### Minimum direct gaps of crystals that contain germanium

This report covers 9 crystals that contain germanium. Their minimum direct gaps were obtained from MS2 calculations carried out with VASP 6.6.1. We did not relax the structures with the same method. They had been relaxed with PBE before these calculations. We list the mean atomic mass as well, but it is fixed by the formula and not computed in these runs.

```json
[
  {"crystal": "ZrGeO4", "structure": "Pmn2_1", "mean atomic mass (u)": 38.0, "minimum direct gap (eV)": 2.07},
  {"crystal": "ZrGeO4", "structure": "Cmmm", "mean atomic mass (u)": 38.0, "minimum direct gap (eV)": 1.59},
  {"crystal": "ZrGeO3", "structure": "Amm2", "mean atomic mass (u)": 42.4, "minimum direct gap (eV)": 3.14},
  {"crystal": "Si2GeN4", "structure": "P2_1/m", "mean atomic mass (u)": 26.4, "minimum direct gap (eV)": 3.83},
  {"crystal": "Ge2TeS", "structure": "Cm", "mean atomic mass (u)": 76.2, "minimum direct gap (eV)": 0.73},
  {"crystal": "Si4GeSn", "structure": "Imm2", "mean atomic mass (u)": 50.6, "minimum direct gap (eV)": 0.73},
  {"crystal": "Ge2SnSe3", "structure": "Cm", "mean atomic mass (u)": 83.5, "minimum direct gap (eV)": 0.20},
  {"crystal": "MgGeO3", "structure": "I4/mcm", "mean atomic mass (u)": 29.0, "minimum direct gap (eV)": 2.46},
  {"crystal": "GeSnO4", "structure": "F-43m", "mean atomic mass (u)": 42.6, "minimum direct gap (eV)": 2.14}
]
```

Crystals with a larger minimum direct gap tend to have a lower mean atomic mass, though this is not a strict rule. An example that breaks the trend is GeSnO4, which has a larger minimum direct gap than ZrGeO4 (Cmmm) (2.14 eV and 1.59 eV) but a mean atomic mass that is higher (42.6 u and 38.0 u). Of the crystals in the table, 3 contain tin. Their mean minimum direct gap is 1.02 eV, while the others have a mean of 2.30 eV.